### Crystals of space group P-3m1 and their calculated effective electron mass, elastic constant C44, elastic constant C13 and elastic constant C33

We take 10 crystals of space group P-3m1 and compare their effective electron mass, elastic constant C44, elastic constant C13 and elastic constant C33, calculated with PBE using the unnamed plane-wave code.

| crystal | electron mass (mₑ) | C44 (GPa) | C13 (GPa) | C33 (GPa) |
|---|---|---|---|---|
| CsScMo2O8 | 1.18 | 11.77 | 9.6 | 17.31 |
| Sr3MgNb2O9 | 0.70 | 72.27 | 78.9 | 248.12 |
| ScInCu2O4 | 0.49 | 20.00 | 94.7 | 332.67 |
| ScGaAu2S4 | 0.19 | 9.49 | 51.3 | 260.36 |
| Ba3ZrSn2O9 | 0.32 | 89.07 | 82.2 | 256.26 |
| V2In4O7 | 0.85 | 6.72 | 14.8 | 51.38 |
| ScAlCu2O4 | 0.59 | 28.43 | 94.8 | 434.10 |
| ScGaCu2O4 | 0.47 | 25.34 | 94.5 | 397.67 |
| YAl2N3 | 0.37 | 118.77 | 80.2 | 475.38 |
| Cs2RbGe3I9 | 0.11 | 12.87 | 12.8 | 28.54 |

There is no clear pattern between effective electron mass and elastic constant C33 across these crystals. Swap one element down the group and the effective electron mass follows no steady direction: ScAlCu2O4 0.59 mₑ, ScGaCu2O4 0.47 mₑ, ScInCu2O4 0.49 mₑ. CsScMo2O8 has the largest effective electron mass in the table, 1.18 mₑ, while Cs2RbGe3I9 has the smallest, 0.11 mₑ. The mean effective electron mass is 0.66 mₑ for the 7 crystals that contain oxygen and 0.22 mₑ for all the others.